### Volume per atom and band gap across crystals that contain bromine, computed values

The values in the table are computed ones: the volume per atom and band gap of 12 crystals that contain bromine, from AM05 runs in SIESTA. The mean atomic mass in the table is not a result of the calculations but follows directly from the formula.

| crystal | structure | volume per atom (Å³) | band gap (eV) | mean atomic mass (u) |
|---|---|---|---|---|
| Cs2SnBr6 | Fm-3m | 35.4 | 1.2 | 95.99 |
| Cs2IBr | P4/mmm | 44.4 | 4.0 | 118.16 |
| ScV2BrN2 | P-6m2 | 12.7 | 0.0 | 42.46 |
| Cs2MoBr6 | Fm-3m | 33.4 | 0.0 | 93.47 |
| Cu2BrCl | Amm2 | 17.5 | 0.3 | 60.61 |
| Rb3CrBr6 | I4/mmm | 39.8 | 1.1 | 78.78 |
| Cs2PtBr6 | Fm-3m | 33.3 | 1.2 | 104.48 |
| K2FeCuBr6 | P4/mmm | 27.6 | 0.0 | 67.70 |
| ScBr3 | ReO3 type | 36.3 | 1.8 | 71.17 |
| CsRbCd2Br6 | Fm-3m | 34.2 | 0.5 | 92.26 |
| CsLiBr2 | P4/mmm | 39.1 | 3.5 | 74.91 |
| CsTl3Pb4Br12 | Pm | 36.9 | 2.7 | 126.68 |

With nearly equal volume per atom (39.8 Å³ and 39.1 Å³), Rb3CrBr6 and CsLiBr2 still end up with quite different values of the band gap, 1.1 eV and 3.5 eV. Crystals with a larger volume per atom tend to have a larger band gap as well, though this is not a strict rule. The tendency does not hold for Rb3CrBr6 and ScBr3. The volume per atom of Rb3CrBr6 is larger, 39.8 Å³ compared with 36.3 Å³, but its band gap, 1.1 eV, is smaller than that of ScBr3, 1.8 eV. Averaged over the 7 crystals that contain caesium, the band gap is 1.9 eV. For the remaining crystals the average is 0.6 eV.